This table covers 9 crystals of three elements. Their maximum atomic spin moment and density of states near the Fermi level come from PBE calculations run in CP2K 2026.2. The geometries used here were relaxed with PBEsol in an earlier step.

```
crystal,structure,max. spin moment of an atom (μB),DOS within 0.2 eV of the Fermi level (states/eV per atom)
MnPd2Sb,Heusler,4.490,0.4
MnFeNi6,P4/mmm,3.525,0.6
SrMn2O3,Cmmm,3.431,0.4
Ga2FeSe4,P-42m,3.431,0.2
FeCoPt,P3m1,2.863,1.1
Fe3CoB2,Fmm2,2.026,0.7
AlCoPt,I4mm,0.976,1.1
TiNi4Mo,F-43m,0.897,1.3
CoPtW6,P4/mmm,0.660,0.9
```

At 1.3 states/eV per atom, the density of states near the Fermi level of TiNi4Mo is the highest in the set, and at 0.2 states/eV per atom, that of Ga2FeSe4 is the lowest. Crystals with a higher density of states near the Fermi level mostly have a smaller maximum atomic spin moment. The tendency fails for MnPd2Sb and Ga2FeSe4. Although MnPd2Sb has the higher density of states near the Fermi level, 0.4 states/eV per atom against 0.2 states/eV per atom, its maximum atomic spin moment of 4.490 μB is larger than the 3.431 μB of Ga2FeSe4.